Table of densities: crystals that contain carbon

The table lists densities for 13 crystals that contain carbon, calculated with PBEsol in Quantum ESPRESSO. Mean atomic masses are fixed by the formulas and need no calculation.

```
crystal,structure,density (g/cm³),mean atomic mass (u)
Si6GeC5,C2,3.5,25.10
VGaC2,P6_3mc,5.1,36.17
ZrHfAl4C5,R3m,5.6,39.79
TiNbC2,Fd-3m,6.5,41.20
PbC5,P3m1,7.8,44.54
TiNb2CN2,P-3m1,7.4,45.62
TiWC2,R-3m,10.6,63.93
TiTa2NbC4,Cm,10.7,68.84
TaNbC2,Ama2,10.9,74.47
Ta4V2C3N3,P-62m,12.2,75.31
Hf4Nb2C3N3,Pm,11.8,81.49
HfTa2NbC4,C2/m,12.6,85.17
Ta3CN2,Ama2,14.1,97.15
```

By and large, the crystals with the higher density are also those with the higher mean atomic mass. Against this tendency, the density of PbC5 exceeds that of TiNb2CN2 (7.8 g/cm³ against 7.4 g/cm³), while its mean atomic mass is lower: 44.54 u against 45.62 u. More room per atom makes TiNb2CN2 the less dense crystal: 10.29 Å³, against 9.51 Å³ for PbC5. That more than offsets its heavier atoms.